Calculated work function and density of states near the Fermi level of films with (110) faces

The table below lists the work function and density of states near the Fermi level of 8 films with (110) faces. All values were calculated with WC in GPAW. The geometries entering these calculations come from a prior relaxation with PBEsol.

| crystal | crystal structure | film | work function (eV) | DOS within 0.2 eV of the Fermi level (states/eV per atom) |
|---|---|---|---|---|
| Si(110) | I4_1/amd | 6.7 Å | 4.9 | 0.443 |
| AlGaRu2(110) | P4/mmm | 4.2 Å | 4.7 | 1.591 |
| Ni(110) | fcc | 7.3 Å | 4.6 | 1.739 |
| WP(110) | I4_1md | 6.8 Å | 4.5 | 0.740 |
| B7Sb2As5(110) | – | 12 Å, Sb at the surface | 4.5 | 0.062 |
| Mo(110) | bcc | 4.4 Å | 4.5 | 1.020 |
| WMoN(110) | I4_1md | 4.5 Å | 4.3 | 0.974 |
| In4CdAu(110) | – | 9 Å, Cd at the surface | 4.1 | 0.444 |

No clear trend links the work function to the density of states near the Fermi level in this table. The work function ranges from 4.1 eV for In4CdAu(110) to 4.9 eV for Si(110).